## Table of Young's modulus, elastic constant C33 and elastic constant C11 for crystals that contain hafnium

This table holds calculated Young's modulus, elastic constant C33 and elastic constant C11 for 15 crystals that contain hafnium, obtained with SevenNet-l3i5 in SevenNet. Whether all of these crystals can be made was not settled by the calculations, and some are known only on paper.

```
crystal     structure  Young's modulus (GPa)  C33 (GPa)  C11 (GPa)
Zr2Hf3B4N         R3m                    240        281     305.60
HfZnO3            R3c                    187        205     267.50
Hf6BiSb         P-6m2                     44        187     125.54
ZrHfFe2Si2      P-62m                    139        203     237.85
Hf2SiGe3N8       R-3m                    184        354     339.62
HfCu2HgS4       I-42m                     40         75      69.41
HfPd4Ge         P-6m2                     37        212     181.06
ZrHfMn2Si2      P-62m                    138        142     190.20
ZrHfTi2N4      I4/mmm                    351        545     506.69
Hf2TiCN2         P3m1                    333        369     414.22
ZrHfPb2O6      P4/mmm                    200        303     257.31
ZrHfSiN3         P3m1                    276        391     353.40
Hf2TiC3         P-3m1                    422        437     477.10
HfGeO4         I4_1md                    248        439     383.76
ZrHfSiGeO8        I-4                    229        308     373.54
```

- For Young's modulus, the extremes were Hf2TiC3 at 422 GPa and HfPd4Ge at 37 GPa.
- As a tendency, crystals with a higher Young's modulus also showed a higher elastic constant C11.
- A counterexample was ZrHfPb2O6 compared with Hf2SiGe3N8. Its Young's modulus of 200 GPa exceeded the 184 GPa of Hf2SiGe3N8, but its elastic constant C11 of 257.31 GPa was lower than the 339.62 GPa of Hf2SiGe3N8.
- The mean Young's modulus was 369 GPa for the 3 crystals that contain titanium, against 164 GPa for the rest.